What follows are calculated effective electron mass and band gap for 9 crystals of four elements. I did the calculations in VASP at the r2SCAN level. Keep in mind that the mean atomic mass is not a computed result. It is fixed by the composition.

| crystal | electron mass (mₑ) | band gap (eV) | mean atomic mass (u) |
|---|---|---|---|
| Ge4PbTe2Se3 (R3m) | 0.23 | 0.6 | 99.0 |
| Al2GaSb2P (Imm2) | 0.20 | 0.7 | 66.4 |
| Be2Cd3Se4S (I-4m2) | 0.16 | 1.5 | 70.3 |
| YScInN3 (Imm2) | 0.42 | 1.6 | 48.5 |
| CsCdBr2Cl (P4/mmm) | 0.21 | 1.6 | 88.1 |
| NaTaSO2 (P4/mmm) | 0.31 | 1.7 | 53.6 |
| CaMgNCl (I-4m2) | 0.26 | 1.9 | 28.5 |
| SiGe2SnO8 (Pmmn) | 0.28 | 2.6 | 35.0 |
| La2YAlO6 (P2_1) | 0.58 | 4.6 | 49.0 |

I see a general trend: a larger effective electron mass usually comes with a larger band gap. One case that goes against this is YScInN3 and CaMgNCl: YScInN3 has the larger effective electron mass of the two (0.42 mₑ against 0.26 mₑ), yet its band gap of 1.6 eV is smaller than the 1.9 eV of CaMgNCl.

La2YAlO6 comes out on top in effective electron mass at 0.58 mₑ, while Be2Cd3Se4S sits at the bottom with 0.16 mₑ. The 3 crystals that contain oxygen have a mean effective electron mass of 0.39 mₑ. For the others it is 0.25 mₑ.